Table of lattice parameter c, net spin moment per atom and volume per atom for crystals of the NiAs type

Listed below are 6 crystals of the NiAs type with their lattice parameter c, net spin moment per atom and volume per atom. These are calculated values, obtained with LDA in GPAW 26.7.0.

| crystal | c (Å) | net moment per atom (μB) | volume per atom (Å³) |
|---|---|---|---|
| MnBi | 5.502 | 1.532 | 20.4 |
| FeSb | 4.922 | 0.472 | 16.1 |
| CoAg | 8.775 | 0.796 | 13.2 |
| CoPt | 8.368 | 1.065 | 12.8 |
| CoPd | 8.327 | 1.081 | 12.4 |
| CoCu | 8.207 | 0.720 | 10.5 |

In this table, the net spin moment per atom and the volume per atom do not appear to be related in any clear way. Of the crystals in the table, MnBi has the largest net spin moment per atom, at 1.532 μB, and FeSb has the smallest net spin moment per atom, at 0.472 μB.

It should be kept in mind that LDA usually yields slightly smaller volumes than measured, and hence slightly high densities.